**A table of crystals that contain germanium with their minimum direct gaps**

For this exercise, the minimum direct gaps of 9 crystals that contain germanium were calculated with BLYP, using VASP, and collected in the table below. Before these calculations, the crystal structures had been relaxed with r2SCAN. We obtained the mean atomic mass from the formula of each crystal, not from the calculations.

| crystal | mean atomic mass (u) | minimum direct gap (eV) |
|---|---|---|
| SiGeO4 (P2) | 27.5 | 4.54 |
| SiGeO4 (Cc) | 27.5 | 4.70 |
| SiGe5N8 (Pm) | 35.9 | 2.65 |
| Si3Ge (C2/m) | 39.2 | 1.06 |
| Sc2HfGeO7 (Cm) | 41.2 | 4.56 |
| Hf4SiGeSn2O16 (P-4m2) | 54.5 | 3.45 |
| Tl6SiGeF14 (Cmmm) | 72.4 | 3.64 |
| Ge3Te2Se (C2/m) | 92.0 | 0.37 |
| Cs3AuGe4 (Pmmn) | 110.8 | 1.05 |

The minimum direct gap was largest for SiGeO4 (Cc) and smallest for Ge3Te2Se, with values of 4.70 eV and 0.37 eV. Crystals with a higher mean atomic mass mostly had a smaller minimum direct gap, though the tendency was not strict. This did not hold for Tl6SiGeF14 and Si3Ge. Although the mean atomic mass was higher for Tl6SiGeF14 (72.4 u) than for Si3Ge (39.2 u), the minimum direct gap of Tl6SiGeF14 (3.64 eV) was larger than that of Si3Ge (1.06 eV). For the 4 entries that contain oxygen, the mean minimum direct gap came to 4.31 eV, whereas the other entries gave 1.75 eV.